**Calculated Fermi velocity and density of states near the Fermi level of crystals that contain copper**

Calculations with optB86b-vdW in VASP 6.6.1 gave the Fermi velocity and density of states near the Fermi level shown here for 8 crystals that contain copper. Structures: relaxed with r2SCAN prior to the calculations reported here. Mean atomic mass: obtained from the formula, not computed.

```
crystal    structure  mean Fermi velocity (×10⁵ m/s)  DOS within 0.2 eV of the Fermi level (states/eV per atom)  mean atomic mass (u)
Cu3Au     Cu3Au type                           8.634                                                       0.30                 96.90
Cu3Pd     Cu3Au type                           6.897                                                       0.38                 74.26
Cu2AuSn      Heusler                          10.970                                                       0.26                110.69
NiCu2Sn      Heusler                           7.590                                                       0.42                 76.12
AlCuAg          Imm2                          10.925                                                       0.23                 66.13
CoCu2Sn      Heusler                           3.745                                                       0.81                 76.18
ZrCu            Cmcm                           2.373                                                       0.98                 77.39
ZnCuAgPt        Pmm2                           8.621                                                       0.30                107.97
```

AlCuAg has the lowest density of states near the Fermi level in the table, at 0.23 states/eV per atom. The highest density of states near the Fermi level, 0.98 states/eV per atom, is found for ZrCu. Where the density of states near the Fermi level is higher, the Fermi velocity is mostly lower. The tendency does not hold in every case. Compare Cu2AuSn and AlCuAg: the former has the higher density of states near the Fermi level (0.26 states/eV per atom against 0.23 states/eV per atom), but its Fermi velocity is higher (10.970 ×10⁵ m/s against 10.925 ×10⁵ m/s).